For 10 silicon-doped crystals that contain oxygen, the table gives the change in volume per atom, distance to the site's neighbours and gap between filled and empty levels as calculated with r2SCAN in VASP.

```
crystal	crystal structure	defect	change in volume (%)	mean distance to neighbours (Å)	gap between filled and empty levels (eV)
LiNbO2	P6_3/mmc	Si-doped, cell of 32 atoms	13.182	2.57	0.145
SnO2	P4_2/mnm	Si-doped, cell of 24 atoms	6.167	2.22	0.220
SrO	rock salt	Si-doped, cell of 32 atoms	5.474	2.85	0.000
BPO4	I-4	Si-doped, cell of 48 atoms	4.733	1.66	0.000
Mg2Al3GaO8	Cm	Si-doped, cell of 28 atoms	1.298	1.90	0.000
GaBO3	R-3c	Si-doped, cell of 40 atoms	0.419	1.83	0.000
SrTiO3	cubic perovskite	Si-doped, cell of 40 atoms	-2.296	1.84	2.219
ZrHf3O8	Amm2	Si-doped, cell of 24 atoms	-2.556	1.69	4.353
HfSnO4	Cmmm	Si-doped, cell of 24 atoms	-4.821	1.85	3.107
GaPbBO4	Pnma	Si-doped, cell of 28 atoms	-5.391	1.82	0.000
```

For these crystals, the change in volume per atom gives no clear indication of the gap between filled and empty levels. Of the crystals in the table, 3 contain boron. Their mean gap between filled and empty levels is 0.000 eV, against 1.435 eV for the remaining ones.